### Crystals of space group R-3m: volume per atom and band gap

Here we look at 7 crystals of space group R-3m. For each one, rev-vdW-DF2 calculations in VASP gave the volume per atom and band gap shown in the table.

| crystal | volume per atom (Å³) | band gap (eV) |
|---|---|---|
| Ba2N | 33.837 | 0.0 |
| SrGeI2F2 | 26.429 | 2.2 |
| WS2 | 17.728 | 0.0 |
| P2Te2S | 23.223 | 0.4 |
| Ca2N | 23.404 | 0.0 |
| InCd | 24.522 | 0.0 |
| Sr2N | 28.932 | 0.0 |

The largest volume per atom in the table belongs to Ba2N (33.837 Å³), the smallest to WS2 (17.728 Å³). Sorting by band gap does not sort the crystals by volume per atom in any clear way, so the two seem unrelated in this table.

Averaged over the 3 crystals that contain nitrogen, the volume per atom is 28.724 Å³. The remaining crystals average 22.976 Å³. A series in which one element moves down its group shows the volume per atom increasing at every step: Ca2N 23.404 Å³, Sr2N 28.932 Å³, Ba2N 33.837 Å³.